**Results for elemental crystals: product of resistivity and mean free path, elastic constant C11 and bulk modulus**

The table lists product of resistivity and mean free path, elastic constant C11 and bulk modulus for 8 elemental crystals. I calculated every value with PW91, running VASP.

| crystal | structure | resistivity × mean free path (×10⁻¹⁶ Ω m²) | C11 (GPa) | bulk modulus (GPa) |
|---|---|---|---|---|
| Au | fcc | 8.70 | 154 | 140.2 |
| Rh | fcc | 3.27 | 407 | 255.8 |
| Pt | fcc | 3.63 | 304 | 246.2 |
| Cu | fcc | 6.78 | 173 | 138.6 |
| W | bcc | 8.32 | 505 | 302.1 |
| Mo | bcc | 6.03 | 459 | 259.8 |
| V | bcc | 3.45 | 271 | 185.2 |
| Pd | fcc | 4.36 | 200 | 169.3 |

Of all the crystals here, Au has the largest product of resistivity and mean free path (8.70 ×10⁻¹⁶ Ω m²) and Rh the smallest (3.27 ×10⁻¹⁶ Ω m²). No clear link shows up between the product of resistivity and mean free path and the elastic constant C11 in this set.